For 6 crystals that contain aluminium, the c-axis lattice thermal conductivity at 300 K, formation energy and maximum zone-centre phonon frequency without LO shift given here come from r2SCAN calculations run in the unnamed plane-wave code.

```
crystal	structure	c-axis lattice thermal conductivity at 300 K (W/(m K))	formation energy (eV/atom)	max. phonon at Γ, no LO shift (cm⁻¹)
Al2O3	R-3c	38.2	-3.3107	758.24
LiAlO2	P4_12_12	22.2	-2.9592	846.56
Al7As6P	R3m	48.6	-0.6459	447.80
AlGa4P5	I-4m2	34.0	-0.5678	464.62
AlIn4As2P3	R3m	15.9	-0.4195	432.59
AlGaIn2Sb4	R3m	11.7	-0.2233	314.59
```

AlGaIn2Sb4 has the highest formation energy in the table (-0.2233 eV/atom), and Al2O3 has the lowest formation energy (-3.3107 eV/atom). As a rule, though not strictly, the maximum zone-centre phonon frequency without LO shift falls as the formation energy rises in this table. LiAlO2 and Al2O3 go against this tendency: LiAlO2 has the higher formation energy (-2.9592 eV/atom against -3.3107 eV/atom), yet its maximum zone-centre phonon frequency without LO shift is higher (846.56 cm⁻¹ against 758.24 cm⁻¹). The 3 crystals that contain phosphorus have a mean formation energy of -0.5444 eV/atom, the others one of -2.1644 eV/atom.